## Mean nearest-neighbour distance, minimum direct gap, density and effective electron mass of crystals of three elements, calculated values

For this sheet I ran r2SCAN+D4 calculations in the unnamed plane-wave code on 9 crystals of three elements. The table gives the resulting mean nearest-neighbour distance, minimum direct gap, density and effective electron mass.

```
crystal   structure  mean nearest-neighbour distance (Å)  minimum direct gap (eV)  density (g/cm³)  electron mass (mₑ)
K2BaSi4        Ima2                               2.7866                      1.5            2.573                 0.7
Al2Se2S        Imm2                               2.2775                      2.7            3.394                 0.4
CaMg2As2      P-3m1                               2.7201                      2.4            3.436                 0.4
Cs2BaSi4       Ima2                               2.8673                      1.5            3.488                 1.0
InCuCl4        P2/m                               2.5140                      0.9            3.854                 0.6
In2Se2S        Imm2                               2.4893                      1.2            4.918                 0.2
InCuBr4        P2/m                               2.6606                      0.7            5.118                 0.5
CaMg2Bi2      P-3m1                               2.9877                      1.2            5.655                 0.3
GaAuS2        I-42d                               2.3391                      0.4            6.574                 0.1
```

The density and the minimum direct gap tend to move in opposite directions: where the density is higher, the minimum direct gap is mostly smaller. Not every pair follows this. For CaMg2As2 the density is 3.436 g/cm³ and for K2BaSi4 it is 2.573 g/cm³, so CaMg2As2 has the higher density, yet the minimum direct gap of CaMg2As2, 2.4 eV, is larger than that of K2BaSi4, 1.5 eV. I average the minimum direct gap separately: 0.9 eV for the 3 crystals that contain indium, and 1.6 eV for the rest.